Here the calculated density of states near the Fermi level and defect formation energy are shown for 16 point defects in crystals that contain selenium. The values come from PBE calculations carried out in GPAW 26.7.0.

```
crystal,crystal structure,defect,DOS within 0.4 eV of the Fermi level (states/eV per atom),defect formation energy (eV)
PtTeSe,P3m1,"Pt-on-Te antisite, cell of 27 atoms",0.335,0.821
Hf6Ta2TeSe14S,–,"Hf vacancy (site 4 of 4), sheet, cell of 23 atoms",0.289,5.073
NiAsSe,P2_13,"Ni vacancy, cell of 23 atoms",0.442,1.648
AlGeAsSe,P4/mmm,"As-on-Ge antisite, cell of 32 atoms",0.238,0.487
Zr2As3Se,P4mm,"As-on-Se antisite, cell of 24 atoms",0.252,0.634
PdSe2,Pa-3,"Se vacancy, cell of 23 atoms",0.608,0.579
Ti3Se4,P6_3/m,"Ti vacancy, cell of 27 atoms",0.676,2.390
AgSnSe2,R-3m,"B interstitial, cell of 29 atoms",0.256,1.885
Ge2TeSe2S,–,"S-on-Ge antisite (next to 2 S and 4 Se), sheet, cell of 36 atoms",0.343,1.708
Cd2SnSe3,P-3m1,"Sn interstitial, cell of 25 atoms",0.241,2.572
NbSe2,–,"Nb vacancy, sheet, cell of 35 atoms",0.491,1.107
ZrSnSe4,Imma,"Zr-on-Sn antisite, cell of 24 atoms",0.256,-3.262
HgSiSeC,–,"Si vacancy, sheet, cell of 35 atoms",0.349,0.179
CsTeSeO6,Imma,"Cs vacancy, cell of 35 atoms",0.102,4.511
Cd2SeS,R-3m,"Cd interstitial, cell of 29 atoms",0.110,1.228
Mn2ZnSe4,spinel,"Mn-on-Zn antisite, cell of 28 atoms",0.482,0.640
```

Looking at the density of states near the Fermi level column, the Ti vacancy in Ti3Se4 comes out on top with 0.676 states/eV per atom and the Cs vacancy in CsTeSeO6 at the bottom with 0.102 states/eV per atom. The values in the table do not show any clear tendency linking the defect formation energy with the density of states near the Fermi level. For the As-on-Se antisite in Zr2As3Se the defect formation energy is 0.634 eV, and for the Mn-on-Zn antisite in Mn2ZnSe4 it is 0.640 eV, which is almost the same. The density of states near the Fermi level, on the other hand, is 0.252 states/eV per atom for the As-on-Se antisite in Zr2As3Se and 0.482 states/eV per atom for the Mn-on-Zn antisite in Mn2ZnSe4. The defects are neutral, and their energies are for atoms exchanged with the pure elements.